Films that contain silver and their work function and density of states near the Fermi level

Listed below are 8 films that contain silver together with their work function and density of states near the Fermi level. These values were obtained from calculations with PBEsol performed in PySCF 2.15.1. These calculations were performed on structures relaxed in advance with PBE.

| crystal | crystal structure | film | work function (eV) | DOS within 0.2 eV of the Fermi level (states/eV per atom) |
|---|---|---|---|---|
| CdAg2(001) | Immm | 9.0 Å | 4.32 | 0.28 |
| LiAg2(0001) | P-3m1 | 13.7 Å | 4.13 | 0.29 |
| InAgAu3(11-20) | P3m1 | 4.6 Å | 4.88 | 0.29 |
| InAgSn(11-20) | P3m1 | 6.8 Å | 4.20 | 0.45 |
| Ag5Se3Br2(110) | – | 10 Å, Br at the surface | 5.90 | 0.76 |
| Ag5Te2Se3(110) | – | 10 Å, Te at the surface | 5.34 | 0.84 |
| AgSe(110) | – | 10 Å, Se at the surface | 5.88 | 0.91 |
| Ag5Se3S2(110) | – | 10 Å, S at the surface | 6.00 | 0.95 |

In most cases, a larger work function was accompanied by a higher density of states near the Fermi level. A comparison of CdAg2(001) and LiAg2(0001) gave a contrary result: CdAg2(001) had a larger work function (4.32 eV, against 4.13 eV for LiAg2(0001)), but its density of states near the Fermi level was lower (0.28 states/eV per atom, against 0.29 states/eV per atom). Averaged over the 4 crystals that contain selenium, the work function was 5.78 eV, compared with 4.38 eV for the remaining crystals.